Crystals of space group P6/mmm that contain bismuth and their calculated volume per atom and density

We computed the volume per atom and density of 6 crystals of space group P6/mmm that contain bismuth with PBE in the unnamed plane-wave code. The values are listed below. The column with the mean atomic mass contains no calculated values. These follow from the formula of each crystal.

```
crystal   volume per atom (Å³)  mean atomic mass (u)  density (g/cm³)
BiO5                     17.01                  48.2            4.703
Si3Bi                    21.75                  73.3            5.597
Cd2BiO2                  23.81                  93.2            6.496
Si2BiTe2                 27.23                 104.1            6.346
Na2Bi                    28.31                  85.0            4.985
Bi3F                     29.84                 161.5            8.988
```

Looking down the table, one sees that the mean atomic mass mostly follows the volume per atom: crystals with a larger volume per atom usually have a higher mean atomic mass. A comparison of Na2Bi with Cd2BiO2 runs against this tendency: Na2Bi has a larger volume per atom (28.31 Å³ against 23.81 Å³), and yet its mean atomic mass, 85.0 u, is lower than the 93.2 u of Cd2BiO2. The largest volume per atom in the table belongs to Bi3F, with 29.84 Å³, and the smallest volume per atom to BiO5, with 17.01 Å³.